Data for point defects in crystals that contain gallium: substitution energy and maximum gap near the Fermi level

Calculations with PBE+D3(BJ) in CP2K 2026.2 were performed for 9 point defects in crystals that contain gallium, and the resulting substitution energy and maximum gap near the Fermi level are collected in the table below.

| crystal | crystal structure | defect | substitution energy (eV) | max. gap near the Fermi level (eV) |
|---|---|---|---|---|
| Ga2TeSe | P-6m2 | Br-doped, cell of 32 atoms | −0.253 | 0.2 |
| K3GaO3 | C2/m | Ba-doped, cell of 28 atoms | 0.176 | 2.5 |
| GaAlAs2 | P-4m2 | In-doped, cell of 32 atoms | 0.342 | 1.0 |
| Ga2In2SeS3 | P3m1 | Br-doped, cell of 32 atoms | 0.731 | 0.6 |
| Al2GaSb3 | P3m1 | Si-doped, cell of 24 atoms | 0.882 | 0.7 |
| GaIn2AsP2 | P3m1 | Cd-doped, cell of 24 atoms | 1.173 | 0.3 |
| GaInS2 | R3m | Pb-doped, cell of 28 atoms | 1.660 | 0.5 |
| Ga4SeS3 | Cm | Hg-doped, cell of 32 atoms | 1.672 | 0.9 |
| Ga3InS4 | P3m1 | As-doped, cell of 32 atoms | 2.279 | 0.9 |

Within this table, the maximum gap near the Fermi level gives no clear indication of the substitution energy. In this set, the substitution energy is highest for As-doped Ga3InS4 and lowest for Br-doped Ga2TeSe, with values of 2.279 eV and −0.253 eV. The defects are neutral, and their energies refer to atoms exchanged with the pure elements.